# Calculated net spin moments per atom for a set of crystals that contain oxygen

For 20 crystals that contain oxygen, the net spin moments per atom were computed with revPBE in SIESTA 5.4.2. The table shows them. Before these calculations, the structures were relaxed with PBE, a different method. The mean atomic mass in the table is not a calculated result. It follows from the formula.

```json
[
  {"crystal": "Ba2CaOsO6 (Fm-3m)", "net moment per atom (μB)": 0.185, "mean atomic mass (u)": 60.1},
  {"crystal": "NiWO4 (P2/c)", "net moment per atom (μB)": 0.333, "mean atomic mass (u)": 51.1},
  {"crystal": "NbVO4 (Imm2)", "net moment per atom (μB)": 0.333, "mean atomic mass (u)": 34.6},
  {"crystal": "Ta2Fe4O9 (P-3c1)", "net moment per atom (μB)": 1.067, "mean atomic mass (u)": 48.6},
  {"crystal": "CuHgC2O6 (R-3)", "net moment per atom (μB)": 0.100, "mean atomic mass (u)": 38.4},
  {"crystal": "LiFePO4 (Pnma)", "net moment per atom (μB)": 0.571, "mean atomic mass (u)": 22.5},
  {"crystal": "Ba2NbFeO6 (P4/mmm)", "net moment per atom (μB)": 0.434, "mean atomic mass (u)": 51.9},
  {"crystal": "Li2CuW2O8 (P-1)", "net moment per atom (μB)": 0.077, "mean atomic mass (u)": 44.1},
  {"crystal": "HfTiWMoO8 (Pmmm)", "net moment per atom (μB)": 0.223, "mean atomic mass (u)": 52.8},
  {"crystal": "Sr2HfRuO6 (I4/m)", "net moment per atom (μB)": 0.200, "mean atomic mass (u)": 55.1},
  {"crystal": "VO2 (P4_2nm)", "net moment per atom (μB)": 0.000, "mean atomic mass (u)": 27.6},
  {"crystal": "Ba3Ti2TaO9 (P4/mmm)", "net moment per atom (μB)": 0.028, "mean atomic mass (u)": 55.5},
  {"crystal": "ZrTi2NbO8 (C222)", "net moment per atom (μB)": 0.041, "mean atomic mass (u)": 34.0},
  {"crystal": "Ba2MnNiO6 (P4/mmm)", "net moment per atom (μB)": 0.425, "mean atomic mass (u)": 48.4},
  {"crystal": "TiFe2O5 (Cmcm)", "net moment per atom (μB)": 0.000, "mean atomic mass (u)": 29.9},
  {"crystal": "La4Ni3O8 (I4/mmm)", "net moment per atom (μB)": 0.116, "mean atomic mass (u)": 57.3},
  {"crystal": "ZrTi2MoO8 (C222)", "net moment per atom (μB)": 0.160, "mean atomic mass (u)": 34.2},
  {"crystal": "TiVO4 (P2_1/c)", "net moment per atom (μB)": 0.167, "mean atomic mass (u)": 27.1},
  {"crystal": "SrCaFe2O6 (P4/mmm)", "net moment per atom (μB)": 0.729, "mean atomic mass (u)": 33.5},
  {"crystal": "MnO2 (P4_2nm)", "net moment per atom (μB)": 0.000, "mean atomic mass (u)": 29.0}
]
```

In this table the net spin moment per atom and the mean atomic mass show no clear relation. The mean net spin moment per atom is 0.560 μB for the 5 crystals that contain iron and 0.159 μB for the remainder.